**Calculated mean nearest-neighbour distance and shear modulus for crystals that contain bromine**

For 6 crystals that contain bromine the calculated mean nearest-neighbour distance and shear modulus are given below. The calculations used LDA and were run in GPAW 26.7.0.

| crystal | mean nearest-neighbour distance (Å) | shear modulus (GPa) |
|---|---|---|
| CsPbBr2Cl (P4/mmm) | 3.0577 | 9.9 |
| Au4BrN (P-43m) | 2.0558 | 0.9 |
| CsPbBr3 (cubic perovskite) | 3.1188 | 9.5 |
| CsLi3Br4 (Pm-3m) | 3.0949 | 9.5 |
| Y3C2Br (P-3m1) | 2.5131 | 59.5 |
| Cs2Ge2Br3Cl3 (Cm) | 2.7616 | 14.8 |

The mean nearest-neighbour distance is largest for CsPbBr3, with 3.1188 Å, and smallest for Au4BrN, with 2.0558 Å. Sorting by mean nearest-neighbour distance does not bring the shear moduli into any recognisable order.